For 7 crystals of space group I4_1md that contain oxygen, I calculated density, lattice parameter a and band gap with PBEsol in Quantum ESPRESSO 7.5, and the table collects them.

| crystal | density (g/cm³) | a (Å) | band gap (eV) |
|---|---|---|---|
| RuWO4 | 8.930 | 6.759 | 0.0 |
| V2SeO2 | 4.953 | 5.646 | 0.0 |
| AlIrO4 | 8.038 | 6.259 | 0.0 |
| GaIrO4 | 8.758 | 6.335 | 0.0 |
| InIrO4 | 8.816 | 6.547 | 0.0 |
| LaAgSeO | 7.257 | 4.733 | 0.6 |
| TaRhO4 | 8.713 | 6.679 | 1.0 |

In general, a larger lattice parameter a comes with a higher density in this table. Against the tendency, V2SeO2 and LaAgSeO stand the other way round in density: V2SeO2 has the larger lattice parameter a (5.646 Å vs. 4.733 Å), but a density of 4.953 g/cm³, which is lower than 7.257 g/cm³. The largest lattice parameter a in the table belongs to RuWO4 at 6.759 Å, and the smallest to LaAgSeO at 4.733 Å. Going down the group in AlIrO4 6.259 Å, GaIrO4 6.335 Å, InIrO4 6.547 Å, the lattice parameter a rises at every step.

Band gaps calculated with PBEsol are usually smaller than measured ones.